## Calculated maximum shift of a host atom, outward shift of the neighbours and defect formation energy for point defects in crystals that contain zinc

This data set lists the maximum shift of a host atom, outward shift of the neighbours and defect formation energy of 12 point defects in crystals that contain zinc, all calculated with MACE-MPA-0+D3(BJ) in MACE.

```
crystal        crystal structure                                                                                      defect  max. shift of a host atom (Å)  mean outward shift of neighbours (Å)  defect formation energy (eV)
Mg6ZnCdO8                 P4/mmm                                                  Mg vacancy (site 3 of 3), cell of 31 atoms                           0.16                                  0.14                          5.68
Zn2CdO3                   Cmc2_1                                                                Cd vacancy, cell of 23 atoms                           0.36                                  0.07                          4.13
MgZnSn2O6                     R3                                                   O vacancy (site 1 of 2), cell of 39 atoms                           0.25                                  0.06                          4.49
Zn2HgTe2Se                  P3m1                                                         Te-on-Hg antisite, cell of 24 atoms                           0.90                                  0.04                          1.44
Zn2CdHg3Se3S3               P31m                                                         Hg-on-Se antisite, cell of 36 atoms                           0.88                                  0.03                          2.44
Zn2SnO4                   spinel                                                         Zn-on-Sn antisite, cell of 28 atoms                           0.07                                  0.01                          2.89
ZnSiO3                      Imm2                                                         Si-on-Zn antisite, cell of 30 atoms                           0.14                                 −0.02                          0.67
Mg3ZnSi4N8                    P1                                                   N vacancy (site 4 of 8), cell of 31 atoms                           0.08                                 −0.07                          4.94
Zn4Si3GeN8                    P1                                                   N vacancy (site 2 of 8), cell of 31 atoms                           0.30                                 −0.11                          3.39
MgZnO2                      P3m1                                         O vacancy (next to 1 Mg and 3 Zn), cell of 31 atoms                           0.23                                 −0.17                          4.94
MgZn3O4                     Pmm2  O vacancy (next to 1 Mg and 3 Zn), −1% biaxial strain in the (001) plane, cell of 31 atoms                           0.32                                 −0.23                          4.74
ZnGeAs2                    I-42d                                                                Ge vacancy, cell of 31 atoms                           0.42                                 −0.41                          2.32
```

Knowing the outward shift of the neighbours of a crystal in this set does not tell you much about its defect formation energy. If the table is split into the 3 crystals that contain cadmium and the rest, the mean outward shift of the neighbours is 0.08 Å for the first group and −0.10 Å for the second.

The defects are neutral, and their energies are for atoms exchanged with the pure elements.